For 14 single layers, the table gives the mean nearest-neighbour distance and electron affinity as obtained from LDA calculations carried out with SIESTA.

```
crystal     mean nearest-neighbour distance (Å)  electron affinity (eV)
MnReS4                                   2.2647                   4.849
ScGaS3                                   2.3315                   5.855
SnBrN                                    2.3322                   4.940
GeAs                                     2.4495                   3.819
Hf2SnS6                                  2.4960                   5.731
GaGeTe                                   2.4962                   4.051
GaIn2Se3                                 2.5072                   4.212
HfSn3S8                                  2.5467                   5.998
Cr2SiGeTe6                               2.5505                   4.852
LiSbSe2                                  2.6741                   5.087
InBiBr6                                  2.7003                   4.255
In2Te5                                   2.8072                   4.017
Bi4Te3Se3                                2.9504                   4.943
SnSb2Te4                                 3.0340                   4.360
```

The electron affinity does not follow the mean nearest-neighbour distance in any recognisable way here. If we separate the 4 crystals that contain sulfur from the others, their mean electron affinity is 5.608 eV against 4.454 eV. The largest electron affinity in the table belongs to HfSn3S8 (5.998 eV), the smallest to GeAs (3.819 eV).